The band gap and electron affinity shown in the table for 14 films with (001) faces are not measured but computed, using PBEsol as implemented in GPAW.

```
crystal,crystal structure,film,band gap (eV),electron affinity (eV)
RbF(001),rock salt,11.2 Å,5.0,0.7
Rb2KI3(001),–,"10 Å, Rb at the surface",4.0,1.5
MgO(001),rock salt,6.3 Å,3.5,1.7
SrMgO2(001),Pnma,16.3 Å,2.9,2.7
NaAgCl2(001),–,"11 Å, Na at the surface",1.6,3.0
CaTe(001),rock salt,9.4 Å,1.7,3.0
Ge(001),diamond,"5.8 Å, H-capped",1.8,3.3
PbSe(001),rock salt,6.2 Å,1.1,3.3
PtS2(001),Pnnm,7.4 Å,0.4,4.4
TiO2(001),I4_1/amd,11.9 Å,1.4,4.8
Ca3Mo3Se4O8(001),–,"8 Å, Se at the surface",0.9,4.8
Zr3Se2O4(001),–,"8 Å, Se at the surface",0.8,5.1
In2O3(001),C2/m,6.6 Å,0.9,5.8
ZnSnO3(001),C2/m,22.6 Å,1.7,6.0
```

Crystals with a larger band gap tend to have a smaller electron affinity, although this is a tendency rather than a strict rule. ZnSnO3(001) and PtS2(001) run against this tendency. ZnSnO3(001) has the larger band gap (1.7 eV against 0.4 eV), while its electron affinity of 6.0 eV is larger than the 4.4 eV of PtS2(001). The 3 crystals that contain selenium have a mean band gap of 0.9 eV, compared with 2.3 eV for the remaining ones. RbF(001) stands out with a band gap of 5.0 eV, the largest in the table, while the band gap of PtS2(001), at 0.4 eV, is the smallest.